## The volume per atom, formation energy and effective hole mass of crystals that contain aluminium as calculated

I used VASP with r2SCAN to calculate the volume per atom, formation energy and effective hole mass of 8 crystals that contain aluminium. The table collects the results. I did not calculate the mean atomic mass. It follows directly from the formula of each crystal.

\begin{tabular}{lrrrr}
\hline
crystal & volume per atom (Å³) & mean atomic mass (u) & formation energy (eV/atom) & hole mass (mₑ) \\
\hline
Al3Ga3In2N8 (Pm) & 12.029 & 39.49 & -0.837 & 0.67 \\
Al4P3N (R3m) & 17.783 & 26.86 & -0.714 & 0.41 \\
Al5AsP4 (Cm) & 20.932 & 33.37 & -0.722 & 0.38 \\
Al3Ga3As2P4 (Pmm2) & 21.150 & 46.99 & -0.594 & 0.27 \\
AlInAsP (Cm) & 24.175 & 61.92 & -0.511 & 0.29 \\
AlIn4As4P (Imm2) & 26.661 & 81.69 & -0.431 & 0.34 \\
AlIn2SbP2 (Imm2) & 26.753 & 73.39 & -0.339 & 0.17 \\
AlIn3Te4 (Cmcm) & 33.196 & 110.23 & -0.427 & 0.38 \\
\hline
\end{tabular}

Of the crystals listed, Al3Ga3In2N8 has the largest effective hole mass (0.67 mₑ) and AlIn2SbP2 the smallest effective hole mass (0.17 mₑ). I find that a higher formation energy usually goes with a smaller effective hole mass here. The tendency does not hold for AlIn3Te4 and Al3Ga3As2P4. The formation energy of AlIn3Te4 is higher (-0.427 eV/atom against -0.594 eV/atom), but its effective hole mass (0.38 mₑ) is larger than that of Al3Ga3As2P4 (0.27 mₑ).